Results for crystals of three elements: formation energy, maximum zone-centre phonon frequency without LO shift and volume per atom

Below are the formation energy, maximum zone-centre phonon frequency without LO shift and volume per atom of 11 crystals of three elements, all calculated with MACE-MPA-0 using MACE 0.3.16.

| crystal | formation energy (eV/atom) | max. phonon at Γ, no LO shift (cm⁻¹) | volume per atom (Å³) |
|---|---|---|---|
| Mg2HgS3 (P3m1) | -0.9820 | 373.3 | 24.5 |
| TiWN (P3m1) | -0.8102 | 370.2 | 12.0 |
| NbVS4 (Cmmm) | -0.8060 | 349.5 | 19.0 |
| Ru8Si7Ge (R3) | -0.6066 | 427.5 | 13.4 |
| TiTaRu2 (Heusler) | -0.5611 | 227.7 | 15.2 |
| MnNiS2 (R-3m) | -0.3529 | 243.1 | 14.9 |
| Ta6AlPt (Pm-3) | -0.3048 | 167.3 | 17.1 |
| SiSnSe4 (P2) | -0.2999 | 359.4 | 29.8 |
| TaW5N6 (P3m1) | -0.2531 | 502.2 | 11.9 |
| InCd2C (Cmcm) | 0.8356 | 448.7 | 22.4 |
| NiSnC (half-Heusler) | 1.1628 | 249.3 | 14.2 |

In this table, the volume per atom and the maximum zone-centre phonon frequency without LO shift show no clear relation. Of the crystals in the table, TaW5N6 has the highest maximum zone-centre phonon frequency without LO shift, at 502.2 cm⁻¹, and Ta6AlPt has the lowest maximum zone-centre phonon frequency without LO shift, at 167.3 cm⁻¹.